Computed band gaps of crystals of three elements

We calculated band gaps for 9 crystals of three elements with PBE in FLEUR, and the results are collected in the table below. Structural relaxation was done separately and earlier, with r2SCAN+D3(BJ). Unlike the other columns, mean atomic mass follows from the chemical formula alone.

```
crystal   structure  mean atomic mass (u)  band gap (eV)
ZnSn2O3      P4/nmm                    58           0.00
Hf2TiS6        C2/m                    66           0.46
ZrSnSe4       P-3m1                    88           0.33
WSeS          P-3m1                    98           0.85
MoTeSe        P-3m1                   101           0.46
GaIn3Te4       P3m1                   116           0.25
WMoTe4       P2_1/m                   132           0.00
Bi2TeSe2       R-3m                   141           0.71
PtWTe4       P2_1/m                   148           0.00
```

Crystals that contain selenium (4 of them) average 0.59 eV in band gap, compared with 0.14 eV for the remainder. We could not find any clear link between band gap and mean atomic mass in these results.